**Table of lattice parameter a, band gap and density for crystals of space group P-42m**

With LDA in GPAW, the lattice parameter a, band gap and density were calculated for 10 crystals of space group P-42m, and the table collects the results. The column of mean atomic mass is derived from the formula rather than calculated.

```
crystal,a (Å),band gap (eV),density (g/cm³),mean atomic mass (u)
ScAlGa2N4,4.57,2.7,4.73,33.43
Al2GaInN4,4.54,2.1,5.25,36.82
Mg4Te2SeS,6.06,1.7,3.49,57.93
Al2GaInP4,5.54,1.5,3.56,45.30
AlGa2InAs4,5.72,0.5,5.13,72.62
Al4Bi2SbAs,6.06,0.4,5.36,90.32
Cu2HgI4,5.92,0.4,6.45,119.33
AlGaIn2As4,5.81,0.3,5.27,78.25
Ca4SiI2Br2,6.90,0.3,3.08,66.89
Si14GeSn,5.48,0.2,2.94,36.53
```

Of the crystals listed, Ca4SiI2Br2 has the largest lattice parameter a, at 6.90 Å, and Al2GaInN4 the smallest lattice parameter a, at 4.54 Å. As a tendency, crystals whose lattice parameter a is larger also have a higher mean atomic mass. The tendency does not hold for Ca4SiI2Br2 and Cu2HgI4: the lattice parameter a of Ca4SiI2Br2 is larger (6.90 Å against 5.92 Å), but its mean atomic mass, 66.89 u, is lower than that of Cu2HgI4, 119.33 u. The comparison of Mg4Te2SeS with AlGaIn2As4 runs counter to the tendency as well: a larger lattice parameter a, 6.06 Å as opposed to 5.81 Å, goes with a mean atomic mass that is lower, 57.93 u as opposed to 78.25 u. Averaged over the 5 crystals that contain gallium, the lattice parameter a is 5.24 Å, against 6.08 Å for the rest.